Crystals of space group P2_1/m that contain nitrogen, calculated formation energy and lattice parameter c

The formation energy and lattice parameter c of 6 crystals of space group P2_1/m that contain nitrogen were calculated with PBEsol, using SIESTA 5.4.2, and are given in the table.

| crystal | formation energy (eV/atom) | c (Å) |
|---|---|---|
| Si2GeN4 | -0.971 | 7.8072 |
| Ge2SiN4 | -0.616 | 7.9549 |
| YSc2N3 | -2.219 | 7.9783 |
| Ge2SnN4 | -0.082 | 8.3868 |
| GeSn2N4 | 0.040 | 8.6743 |
| HfSn2N4 | -0.548 | 8.9207 |

Formation energy tends to be higher where lattice parameter c is larger. Compare YSc2N3 and Si2GeN4. YSc2N3 has a larger lattice parameter c (7.9783 Å vs 7.8072 Å), but its formation energy is lower: -2.219 eV/atom vs -0.971 eV/atom.

For Ge2SiN4 and YSc2N3, lattice parameter c nearly matches (7.9549 Å vs 7.9783 Å), but formation energy does not (-0.616 eV/atom vs -2.219 eV/atom). Of all entries, HfSn2N4 has the largest lattice parameter c, 8.9207 Å, and Si2GeN4 the smallest lattice parameter c, 7.8072 Å. Lattice parameter c averages 8.6606 Å over the 3 crystals that contain tin and 7.9135 Å over the remaining ones.